### Computed gap between filled and empty levels, maximum shift of a host atom and outward shift of the neighbours of point defects in crystals that contain aluminium

The table summarizes the gap between filled and empty levels, maximum shift of a host atom and outward shift of the neighbours computed for 13 point defects in crystals that contain aluminium, using the PBEsol method as implemented in VASP.

```
crystal       crystal structure                                                      defect  gap between filled and empty levels (eV)  max. shift of a host atom (Å)  mean outward shift of neighbours (Å)
Al5InSb6                     Pm                  Sb vacancy (site 5 of 6), cell of 23 atoms                                      0.00                          0.812                                  -0.2
Al2Ga4SbP5                   Cm                   P vacancy (site 4 of 5), cell of 23 atoms                                      0.00                          0.608                                  -0.1
ZnAlGaO4                   Imma                                Al vacancy, cell of 27 atoms                                      0.00                          0.238                                   0.2
ScAl2In3N6                   Cm           In-on-Al antisite (site 2 of 2), cell of 36 atoms                                      1.12                          0.230                                   0.2
AlInAsP                     R3m  Al-on-P antisite (next to 1 Al and 3 In), cell of 32 atoms                                      0.00                          0.226                                   0.1
Al5Ga3Sb4As4               P3m1           As-on-Al antisite (site 2 of 5), cell of 48 atoms                                      0.00                          0.188                                   0.1
Al2B3N5                      Cm                  Al vacancy (site 2 of 2), cell of 29 atoms                                      0.00                          0.187                                   0.0
ScAlGa2N4                 P-42m                         Sc-on-Al antisite, cell of 32 atoms                                      2.51                          0.153                                   0.2
AlGa4As4P                   R3m            P-on-As antisite (site 1 of 4), cell of 30 atoms                                      0.81                          0.065                                  -0.1
Al3GaO6                      R3                         Al-on-Ga antisite, cell of 40 atoms                                      4.94                          0.065                                  -0.1
Al2Ga9InN12                  Cm           Al-on-Ga antisite (site 4 of 6), cell of 24 atoms                                      2.08                          0.053                                   0.0
YAlO3                      Imma                   O vacancy (5-fold site), cell of 39 atoms                                      1.71                          0.044                                   0.0
ScAlO3                      R32                  O vacancy (next to 2 Al), cell of 39 atoms                                      1.81                          0.025                                   0.0
```

A broad inverse correlation between gap between filled and empty levels and maximum shift of a host atom is observed, with a larger gap between filled and empty levels mostly going together with a smaller maximum shift of a host atom. One counterexample is found in the In-on-Al antisite in ScAl2In3N6, whose gap between filled and empty levels is larger than that of the Al vacancy in Al2B3N5 (1.12 eV against 0.00 eV) while its maximum shift of a host atom is larger (0.230 Å against 0.187 Å). For the 3 crystals that contain antimony, the gap between filled and empty levels averages 0.00 eV, against 1.50 eV for all other entries.